The table lists the density of states near the Fermi level and work function of 9 films with (010) faces. All values were calculated with PBEsol in VASP 6.6.1.

| crystal | crystal structure | film | DOS within 0.2 eV of the Fermi level (states/eV per atom) | work function (eV) |
|---|---|---|---|---|
| Al3CoRhRu(010) | Amm2 | 4.1 Å | 1.107 | 4.9 |
| In3Sn(010) | Cm | 5.5 Å | 0.711 | 4.2 |
| TiSi(010) | Pnma | 5.4 Å | 0.614 | 4.2 |
| SrAl2Ga2(010) | Imm2 | 4.5 Å | 0.605 | 3.9 |
| TaWSi3Ge(010) | Amm2 | 9.2 Å | 0.553 | 4.4 |
| VW2Si6(010) | Immm | 15.6 Å | 0.546 | 4.4 |
| TaMo3N4(010) | C2/m | 5.7 Å | 0.523 | 3.9 |
| TaWSi4(010) | Cmmm | 16.0 Å | 0.365 | 4.3 |
| ZnAl4Ag2Pd(010) | Amm2 | 7.4 Å | 0.315 | 4.2 |

In this table, knowing the density of states near the Fermi level of a crystal tells us little about its work function. The highest density of states near the Fermi level in the table is that of Al3CoRhRu(010). The lowest is that of ZnAl4Ag2Pd(010).